Films that contain cadmium: calculated work function, band gap, surface energy and mean nearest-neighbour distance

Using VASP with PBE, I obtained work function, band gap, surface energy and mean nearest-neighbour distance for 12 films that contain cadmium. These are listed in the table.

```
crystal            crystal structure    film  work function (eV)  band gap (eV)  surface energy (J/m²)  mean nearest-neighbour distance (Å)
MgZn2CdO4(010)                  Amm2   8.0 Å                 5.0          0.000                   1.80                                 1.86
Ti2Cd(110)                    I4/mmm   4.1 Å                 3.6          0.000                   1.48                                 2.77
CdPt2Sn(11-20)                 P-6m2   8.3 Å                 4.5          0.000                   0.89                                 2.71
LiInCdNi(110)                  F-43m   6.8 Å                 4.0          0.000                   0.82                                 2.72
Li2MgCd(110)                 Heusler   7.1 Å                 3.7          0.000                   0.66                                 2.84
Cd2P3Cl(001)                    C2/c  15.1 Å                 5.1          0.000                   0.65                                 2.41
Mg3Cd(0001)                 P6_3/mmc  10.2 Å                 3.9          0.000                   0.55                                 3.14
CdO(001)                   rock salt   7.2 Å                 5.0          0.000                   0.55                                 2.38
Cd2AgAuSb2(11-20)                R3m   9.4 Å                 4.3          0.000                   0.44                                 2.84
MgCd3(0001)                 P6_3/mmc   7.6 Å                 4.0          0.000                   0.41                                 3.15
InCd3(10-10)                    R-3m   5.8 Å                 3.9          0.000                   0.35                                 2.92
MnCdTe2(10-10)                 P-3m1   3.7 Å                 4.5          0.000                   0.30                                 2.87
```

I find the highest surface energy for MgZn2CdO4(010) (1.80 J/m²) and the lowest for MnCdTe2(10-10) (0.30 J/m²). In most cases a higher surface energy goes along with a smaller mean nearest-neighbour distance. This does not hold for Ti2Cd(110) and CdO(001). Although Ti2Cd(110) has the higher surface energy (1.48 J/m² against 0.55 J/m²), its mean nearest-neighbour distance of 2.77 Å is larger than that of CdO(001), 2.38 Å. I also find the tendency broken by LiInCdNi(110) and Cd2P3Cl(001). The surface energy of LiInCdNi(110) is higher, 0.82 J/m² compared with 0.65 J/m², but its mean nearest-neighbour distance of 2.72 Å is larger than the 2.41 Å of Cd2P3Cl(001).